## Calculated distance to the site's neighbours, density of states near the Fermi level, substitution energy and change in volume per atom of nitrogen-doped crystals that contain carbon

Calculated values of distance to the site's neighbours, density of states near the Fermi level, substitution energy and change in volume per atom are reported here for 10 nitrogen-doped crystals that contain carbon. All calculations used PBE as implemented in Quantum ESPRESSO 7.5.

```
crystal	crystal structure	defect	mean distance to neighbours (Å)	DOS within 0.4 eV of the Fermi level (states/eV per atom)	substitution energy (eV)	change in volume (%)
Ge3C	P3m1	N-doped, cell of 36 atoms	2.1810	0.22	-0.25	0.6
Si2GeC	P6_3mc	N-doped, cell of 32 atoms	2.0684	0.22	0.01	0.6
TaVC	P3m1	N-doped, cell of 27 atoms	2.1101	0.48	-1.14	-0.4
TaC	I4/mmm	N-doped, −1.6% biaxial strain in the (001) plane, cell of 32 atoms	2.2771	0.29	-0.81	0.0
ZrC	rock salt	N-doped, cell of 32 atoms	2.3535	0.16	-2.07	-0.4
HfMoC	P3m1	N-doped, cell of 27 atoms	2.1970	0.55	-1.17	-0.3
Ti4C3	R-3m	N-doped, cell of 28 atoms	2.2028	0.60	-1.28	-0.6
Hf2TiC3	P-3m1	N-doped, cell of 24 atoms	2.2662	0.17	-1.99	-0.5
TaWSi2C4	P3m1	N-doped, cell of 32 atoms	1.9937	0.38	-1.32	-0.7
GePb2C	R3m	N-doped, cell of 28 atoms	2.4401	0.35	-1.13	0.6
```

The 3 crystals that contain germanium have a mean change in volume per atom of 0.6 %. For the others the mean is -0.4 %. A larger change in volume per atom mostly goes with a higher substitution energy in this table. N-doped ZrC and N-doped Ti4C3 do not follow this tendency. N-doped ZrC has the larger change in volume per atom (-0.4 % against -0.6 %), but its substitution energy is lower (-2.07 eV against -1.28 eV). Conditions: neutral defects, energies relative to the pure elements as the source and sink of atoms.